The table below lists the effective hole mass, formation energy, mean nearest-neighbour distance and bulk modulus of 16 crystals of four elements, calculated with r2SCAN in VASP.

```
crystal      structure  hole mass (mₑ)  formation energy (eV/atom)  mean nearest-neighbour distance (Å)  bulk modulus (GPa)
K4CdAsP            R3m             2.2                      -0.509                                 2.95                  17
SrCa2AsBr3      P4/mmm             0.4                      -2.131                                 3.01                  36
Ag6AsPSe8           Pm             1.0                      -0.136                                 2.41                  40
In4GeP2Te        I-42m             0.1                      -0.276                                 2.63                  54
AlCd2CuSe4         I-4             0.4                      -0.753                                 2.47                  61
Al2GaSbAs2        P3m1             0.2                      -0.407                                 2.49                  65
Ga3SbAsP            Cm             0.1                      -0.368                                 2.43                  70
AlGaAg2S4        I-42m             0.5                      -0.745                                 2.34                  70
AlIn2AsP2           Cm             0.2                      -0.479                                 2.45                  71
MgSiAsP     I2_12_12_1             0.3                      -0.470                                 2.36                  73
AlCdPS             R3m             0.4                      -0.781                                 2.37                  75
Ga6SbAsP4         C222             0.2                      -0.421                                 2.40                  78
Al3CuAs2S2       P-4m2             0.6                      -0.771                                 2.36                  82
NbAlPb2O6        Fm-3m             0.5                      -2.412                                 2.10                 190
SiGeSn2O8        I-4m2             2.7                      -2.023                                 1.75                 214
Sc4AlInN6         C2/m             0.5                      -1.634                                 2.17                 219
```

Crystals with a larger mean nearest-neighbour distance generally had a lower bulk modulus. The trend did not hold for Ga6SbAsP4 compared with AlGaAg2S4. Although Ga6SbAsP4 had the larger mean nearest-neighbour distance (2.40 Å versus 2.34 Å), its bulk modulus (78 GPa) was higher than that of AlGaAg2S4 (70 GPa). The tendency also failed for Al2GaSbAs2 compared with Ag6AsPSe8. The mean nearest-neighbour distance was larger for Al2GaSbAs2, at 2.49 Å against 2.41 Å for Ag6AsPSe8, and yet the bulk modulus of Al2GaSbAs2, at 65 GPa, was higher than the 40 GPa of Ag6AsPSe8. Of all entries, Sc4AlInN6 had the highest bulk modulus (219 GPa) and K4CdAsP the lowest (17 GPa). Whether each of these crystals could be synthesised was outside what the calculations showed. Some had been proposed only on paper.